Here you'll find 8 crystals of space group P3m1 that contain bromine. For each, the band gap, formation energy and lattice parameter a were calculated with r2SCAN+rVV10 in the unnamed code.

| crystal | band gap (eV) | formation energy (eV/atom) | a (Å) |
|---|---|---|---|
| SnBiBr | 0.000 | -0.22 | 3.7067 |
| SnPBr | 0.866 | -0.30 | 3.8749 |
| SnAsBr | 0.509 | -0.33 | 3.9859 |
| Ge3I5Br | 1.889 | -0.61 | 4.1881 |
| SnSbBr | 0.000 | -0.22 | 4.2882 |
| Sn3I5Br | 1.866 | -0.83 | 4.4509 |
| Cd2AsBr | 0.000 | -0.45 | 4.4540 |
| Pb3I5Br | 2.512 | -1.04 | 4.5419 |

- Crystals with a higher formation energy tend to have a smaller band gap.
- Not every pair fits. The formation energy of SnPBr is higher than that of Cd2AsBr (-0.30 eV/atom against -0.45 eV/atom), and still the band gap of SnPBr is larger (0.866 eV against 0.000 eV).
- Going down a group, as in Ge3I5Br 1.889 eV, Sn3I5Br 1.866 eV, Pb3I5Br 2.512 eV, the band gap doesn't change in one direction throughout.
- The mean band gap is 2.089 eV across the 3 crystals that contain iodine, compared with 0.275 eV across the others.